## Table of films that contain strontium: mean nearest-neighbour distance and ionisation energy

This table covers 13 films that contain strontium. For each, the mean nearest-neighbour distance and ionisation energy were computed with HSE06. The unnamed code was used.

\begin{tabular}{lrrrr}
\hline
crystal & crystal structure & film & mean nearest-neighbour distance (Å) & ionisation energy (eV) \\
\hline
Ba2SrS3(001) & Immm & 13.2 Å & 3.0327 & 4.3 \\
Sr3Al2O6(101) & I4/mmm & 11.0 Å & 2.0194 & 5.4 \\
SrTa2O6(11-20) & P-31m & 10.6 Å & 1.9711 & 8.7 \\
Sr2MgSb2(010) & Cmc2\_1 & 8.8 Å & 3.0108 & 3.4 \\
SrCu2SiS4(100) & I-42m & 9.2 Å & 2.2823 & 5.7 \\
Sr2SnO4(110) & Cmce & 5.2 Å & 2.1118 & 5.3 \\
Sr3SiO(001) & Pnma & 10.6 Å & 2.6317 & 2.0 \\
Sr2ZnBiP(010) & P2\_1/m & 8.9 Å & 2.5979 & 4.3 \\
SrNiO3(10-10) & P6\_3mc & 18.5 Å & 1.9911 & 5.5 \\
SrCa4O5(010) & C2/m & 3.4 Å & 2.1558 & 4.5 \\
SrZnO2(100) & Pnma & 14.5 Å & 2.0577 & 5.9 \\
SrN6(010) & Fddd & 8.6 Å & 1.3717 & 6.3 \\
Sr2ZnAsP(110) & Cmc2\_1 & 12.2 Å & 2.6372 & 3.0 \\
\hline
\end{tabular}

Of all entries, the ionisation energy of SrTa2O6(11-20) is highest (8.7 eV). That of Sr3SiO(001) is lowest (2.0 eV). When the crystals are compared, a higher ionisation energy is usually matched by a smaller mean nearest-neighbour distance. Ba2SrS3(001) is an exception. Its ionisation energy is higher than that of Sr3SiO(001) (4.3 eV against 2.0 eV). Yet its mean nearest-neighbour distance, 3.0327 Å, is larger than that of Sr3SiO(001), 2.6317 Å.